## Calculated mean nearest-neighbour distance and density for crystals that contain tellurium

Using UPET 0.3.1 and PET-MAD-S 1.6, I worked out the mean nearest-neighbour distance and density of 14 crystals that contain tellurium. The results are gathered in the table. The mean atomic mass is not a result of the calculations. I read it off the formula.

\begin{tabular}{lrrr}
\hline
crystal & mean nearest-neighbour distance (Å) & density (g/cm³) & mean atomic mass (u) \\
\hline
Pb6TeSe2S3 (P4/mmm) & 3.0374 & 7.704 & 135 \\
Pb4TeSe3 (R3m) & 3.0049 & 7.782 & 149 \\
ZnHg3Te4 (Cmmm) & 2.8937 & 8.874 & 147 \\
HgPb2Te2S (P3m1) & 2.8621 & 6.344 & 150 \\
Cd3Pb3Te4Se2 (P3m1) & 2.8504 & 5.863 & 136 \\
Ge2Sn2Te3Se (Cm) & 2.8403 & 5.934 & 106 \\
Cd2TeSe (R3m) & 2.7067 & 5.593 & 108 \\
BeTe (rock salt) & 2.6867 & 5.848 & 68 \\
Ga2Te3 (Imm2) & 2.6059 & 5.428 & 104 \\
Al2CuAgTe4 (Ama2) & 2.5997 & 5.215 & 92 \\
Cd2Cu4Si2Te7Se (P1) & 2.5337 & 5.659 & 94 \\
MoTe2O9 (Cmmm) & 1.9004 & 4.677 & 41 \\
WTeO6 (P4cc) & 1.8648 & 6.454 & 51 \\
AgTeCN (R3m) & 1.6605 & 3.680 & 65 \\
\hline
\end{tabular}

Crystals with a larger mean nearest-neighbour distance mostly turn out to have a higher density as well. The tendency does not hold for Cd2TeSe compared with WTeO6. Although the mean nearest-neighbour distance of Cd2TeSe is larger (2.7067 Å against 1.8648 Å), its density, 5.593 g/cm³, is lower than the 6.454 g/cm³ of WTeO6. If I sort the table by density, ZnHg3Te4 comes out on top at 8.874 g/cm³ and AgTeCN at the bottom at 3.680 g/cm³. I find ZnHg3Te4 and Cd3Pb3Te4Se2 close in mean nearest-neighbour distance (2.8937 Å and 2.8504 Å) but well apart in density (8.874 g/cm³ and 5.863 g/cm³). On average, the density is 6.923 g/cm³ for the 4 crystals that contain lead and 5.736 g/cm³ for the rest.